Memo on basal-plane Drude plasma energy and formation energy of crystals of space group P3m1

The table below lists the basal-plane Drude plasma energy and formation energy of 10 crystals of space group P3m1, which I calculated with PBEsol in the unnamed code.

```
crystal   basal-plane Drude plasma energy (eV)  formation energy (eV/atom)
NbVB                                     4.905                      -0.199
Nb2WCN2                                  2.276                      -0.895
Ta2WCN2                                  1.789                      -0.906
InCuAuPd                                 6.529                      -0.028
TiNbGe                                   4.419                      -0.113
Al3CoRh                                  5.357                      -0.617
V2WCN2                                   2.365                      -0.892
In2Cu3Ag                                 8.002                       0.199
CuAg2Ru                                  6.362                       0.289
Ag2AuSb                                  8.586                       0.130
```

Crystals with a higher formation energy tend to have a higher basal-plane Drude plasma energy as well, though not in every case. Not every crystal fits. Compared with Al3CoRh, TiNbGe has a higher formation energy (-0.113 eV/atom versus -0.617 eV/atom) but a lower basal-plane Drude plasma energy (4.419 eV versus 5.357 eV). CuAg2Ru and Ag2AuSb are a second exception: CuAg2Ru has the higher formation energy (0.289 eV/atom against 0.130 eV/atom), yet its basal-plane Drude plasma energy of 6.362 eV is lower than the 8.586 eV of Ag2AuSb. Of all entries, CuAg2Ru shows the highest formation energy (0.289 eV/atom), while Ta2WCN2 shows the lowest formation energy (-0.906 eV/atom). Crystals that contain carbon (3 of them) average -0.898 eV/atom in formation energy, while the remaining ones average -0.048 eV/atom.